### A look at the Fermi velocity and density of states near the Fermi level of crystals that contain nickel

For this comparison I took 6 crystals that contain nickel and calculated their Fermi velocity and density of states near the Fermi level with PBEsol, using FLEUR MaX-R8.1. Unlike the other values, the mean atomic mass comes straight from the chemical formula.

| crystal | structure | mean atomic mass (u) | mean Fermi velocity (×10⁵ m/s) | DOS within 0.2 eV of the Fermi level (states/eV per atom) |
|---|---|---|---|---|
| NiCuSbAs | P3m1 | 79.73 | 6.788 | 0.4 |
| TaInNi2 | Heusler | 103.29 | 3.612 | 0.6 |
| ScGaNi2 | Heusler | 58.02 | 4.724 | 0.6 |
| ZrNi | Cmcm | 74.96 | 3.215 | 0.7 |
| FeNiHgPb | P4mm | 130.58 | 2.767 | 0.8 |
| NiAu | C2/m | 127.83 | 2.276 | 1.2 |

As a rule of thumb, the density of states near the Fermi level and the Fermi velocity pull in opposite directions here: where the density of states near the Fermi level is higher, the Fermi velocity tends to be lower. The Fermi velocities range from 2.276 ×10⁵ m/s for NiAu up to 6.788 ×10⁵ m/s for NiCuSbAs.